Listed below are the maximum atomic spin moment, formation energy and volume per atom of 11 crystals that contain nickel. All values were obtained from PBE+U calculations in VASP. The calculations give no information on the synthesizability of all of these crystals. Several exist only as computed structures.

\begin{tabular}{lrrrr}
\hline
crystal & structure & max. spin moment of an atom (μB) & formation energy (eV/atom) & volume per atom (Å³) \\
\hline
Gd5NiBi3 & P6\_3/mcm & 7.2 & -0.689 & 27.9 \\
Ba3CrNiO6 & R-3c & 2.1 & -2.448 & 15.2 \\
SrLa3Ni2O8 & Amm2 & 1.7 & -2.894 & 13.5 \\
BaNi2As2O8 & R-3 & 1.8 & -1.969 & 13.4 \\
La3Ni2O7 & Cmcm & 1.6 & -2.839 & 12.9 \\
La3Ni5SiO14 & P3 & 1.9 & -2.177 & 12.5 \\
NaNi2F6 & P4\_2nm & 2.3 & -2.312 & 12.1 \\
Ca2FeNi3O8 & Pc & 4.3 & -1.812 & 11.8 \\
Ca2NiReO6 & I4/m & 1.8 & -2.456 & 11.8 \\
Nb2Fe2Ni2O9 & P-3c1 & 3.7 & -2.156 & 11.4 \\
Mn4CdNi3O12 & Im-3 & 3.1 & -1.519 & 9.8 \\
\hline
\end{tabular}

Gd5NiBi3 has the highest formation energy of all entries, −0.689 eV/atom, while SrLa3Ni2O8 has the lowest formation energy, −2.894 eV/atom. The formation energy tends to increase with the maximum atomic spin moment: crystals whose maximum atomic spin moment is larger mostly have a higher formation energy. An exception is NaNi2F6: its maximum atomic spin moment is larger than that of BaNi2As2O8 (2.3 μB against 1.8 μB), yet its formation energy is lower (−2.312 eV/atom against −1.969 eV/atom).